# Formation energy, minimum optical phonon frequency, maximum zone-centre phonon frequency without LO shift and mean nearest-neighbour distance calculated for crystals that contain tungsten

Listed below are 8 crystals that contain tungsten together with their formation energy, minimum optical phonon frequency, maximum zone-centre phonon frequency without LO shift and mean nearest-neighbour distance. Each value comes from a calculation with LDA in SIESTA 5.4.2.

| crystal | structure | formation energy (eV/atom) | min. optical phonon at Γ (cm⁻¹) | max. phonon at Γ, no LO shift (cm⁻¹) | mean nearest-neighbour distance (Å) |
|---|---|---|---|---|---|
| WMoO6 | P4mm | -2.401 | -803 | 1040 | 1.818 |
| WSnSe4 | P-6m2 | -0.203 | 25 | 277 | 2.645 |
| NbWI2N2 | Cm | -0.470 | 74 | 521 | 2.297 |
| WMoN2 | P6_3/mmc | -0.924 | 83 | 600 | 2.151 |
| Ru3W | Pmmm | 0.071 | 88 | 213 | 2.662 |
| WC3O8 | C2 | -1.349 | 134 | 1286 | 1.432 |
| ZrWC2 | P4/mmm | -0.420 | 169 | 716 | 2.217 |
| WSi2 | I4/mmm | -0.437 | 264 | 459 | 2.586 |

Of the crystals in the table, Ru3W has the highest formation energy, at 0.071 eV/atom, and WMoO6 has the lowest, at -2.401 eV/atom. In most cases, a higher formation energy goes together with a larger mean nearest-neighbour distance. Comparing WC3O8 with WMoO6 shows an exception. The formation energy of WC3O8 is higher (-1.349 eV/atom against -2.401 eV/atom), while its mean nearest-neighbour distance is smaller (1.432 Å against 1.818 Å). For reading the phonon table: a negative frequency is an imaginary one, and its presence means that this form of the structure is not stable.